The density of states near the Fermi level and basal-plane product of resistivity and mean free path of crystals of space group P3m1 that contain copper from calculation

Below are the density of states near the Fermi level and basal-plane product of resistivity and mean free path of 11 crystals of space group P3m1 that contain copper, obtained from PBEsol calculations in the unnamed code.

| crystal | DOS within 0.2 eV of the Fermi level (states/eV per atom) | basal-plane product of resistivity and mean free path (×10⁻¹⁶ Ω m²) |
|---|---|---|
| Ti2AlCu | 0.56 | 14.263 |
| TiCuAg2 | 0.56 | 8.951 |
| In2Cu3Ag | 0.32 | 8.465 |
| CuAuPdSn2 | 0.34 | 11.360 |
| Al3CuIr | 0.20 | 13.887 |
| Ti2CuAg | 0.87 | 18.380 |
| Cu2AgRu | 0.82 | 5.762 |
| TiAl2Cu | 0.74 | 10.614 |
| Ga2Cu3Ag | 0.29 | 7.491 |
| AlCu | 0.31 | 10.284 |
| Al2Cu3Ag | 0.31 | 9.219 |

At the top of the density of states near the Fermi level scale stands Ti2CuAg with 0.87 states/eV per atom, at the bottom Al3CuIr with 0.20 states/eV per atom. Ranked by basal-plane product of resistivity and mean free path, the crystals show no orderly sequence in density of states near the Fermi level.